**Notes on band gap and ionisation energy in single layers**

Calculated band gap and ionisation energy for 7 single layers (BLYP, Quantum ESPRESSO). Geometries: taken from a prior relaxation with PBE.

| crystal | band gap (eV) | ionisation energy (eV) |
|---|---|---|
| ZrPtSe4 | 0.245 | 4.96 |
| BiSbTe3 | 0.845 | 5.00 |
| PtSnSe4 | 0.855 | 5.29 |
| Hf3TeS5 | 0.951 | 5.63 |
| GeSnSe2S2 | 0.402 | 5.88 |
| Sn2Se3S | 0.763 | 5.89 |
| ZrSnS4 | 0.287 | 6.37 |

In this table the band gap and the ionisation energy show no clear relation.